On the band gap and ionisation energy of films with (100) faces

In the table that follows, 8 films with (100) faces are listed together with their band gap and ionisation energy. These values were not measured but calculated, with PBE in Quantum ESPRESSO.

| crystal | crystal structure | film | band gap (eV) | ionisation energy (eV) |
|---|---|---|---|---|
| SiO2(100) | C222_1 | 4.4 Å | 5.44 | 8.32 |
| CaTa2O6(100) | P4_2/mnm | 4.9 Å | 3.47 | 7.75 |
| LiGeBO4(100) | I-4 | 6.8 Å | 3.36 | 7.13 |
| AlGa2InO6(100) | – | 12 Å, In at the surface | 2.33 | 6.65 |
| GaTlTeSe(100) | P4/mbm | 4.2 Å | 0.99 | 5.35 |
| Ga2In3As4P(100) | Imm2 | 6.3 Å | 0.39 | 4.91 |
| Pb5Te2Se3(100) | C2/m | 12.9 Å | 0.65 | 4.68 |
| Sr2HfRuO6(100) | I4/m | 5.7 Å | 0.20 | 4.04 |

As a tendency, the ionisation energy increased along with the band gap across the table. This did not hold for Pb5Te2Se3(100) and Ga2In3As4P(100). The band gap of Pb5Te2Se3(100) was larger (0.65 eV against 0.39 eV), while its ionisation energy was lower (4.68 eV against 4.91 eV). Crystals that contain oxygen, of which there were 5, had a mean band gap of 2.96 eV, compared with 0.68 eV for all others. Of all the crystals listed, SiO2(100) had the largest band gap and Sr2HfRuO6(100) the smallest.